# Maximum atomic spin moment and gap between filled and empty levels of selected point defects in crystals that contain sodium

Here are maximum atomic spin moment and gap between filled and empty levels of 15 point defects in crystals that contain sodium. Every number comes from an HSE06@PBE calculation in GPAW 26.7.0. The input structures are PBEsol-relaxed.

```
crystal    crystal structure                                          defect  max. spin moment of an atom (μB)  gap between filled and empty levels (eV)
NaCl               rock salt                    Cl vacancy, cell of 53 atoms                             0.014                                      0.88
NaBF4                   Cmcm       F vacancy (site 2 of 2), cell of 35 atoms                             0.136                                      3.23
Na2LiN3O6               Imm2                    Na vacancy, cell of 23 atoms                             0.155                                      1.34
Na2CO3                  C2/m                                         12.5% B                             0.176                                      1.13
Na3AsSe3               P2_13                      Si-doped, cell of 28 atoms                             0.190                                      1.43
Na3LiI4                P-43m                      Cd-doped, cell of 32 atoms                             0.192                                      0.75
NaI                rock salt                I interstitial, cell of 33 atoms                             0.218                                      1.15
NaF                rock salt                H interstitial, cell of 33 atoms                             0.250                                      4.21
K3Na3B2S6                P-1                      Sb-doped, cell of 28 atoms                             0.274                                      1.24
Na3BiO4                 Cmmm  25% N, −0.8% biaxial strain in the (001) plane                             0.276                                      1.33
Na2ZnBr4                Pnma      Br vacancy (site 1 of 3), cell of 27 atoms                             0.285                                      1.23
K5NaSb2O8                 P2                                         12.5% N                             0.296                                      2.66
NaAgF2                    Pm                                         8.33% O                             0.374                                      1.84
Na2AlGaO4                 Pc                    Ga vacancy, cell of 31 atoms                             0.395                                      0.99
NaLi4F5               I4/mmm                      Zn-doped, cell of 50 atoms                             0.399                                      1.41
```

The largest gap between filled and empty levels in the table belongs to the H interstitial in NaF (4.21 eV), the smallest to Cd-doped Na3LiI4 (0.75 eV). I see no consistent connection between gap between filled and empty levels and maximum atomic spin moment in these data. Splitting the table, the 4 crystals that contain fluorine average 2.67 eV in gap between filled and empty levels, against 1.28 eV for all others.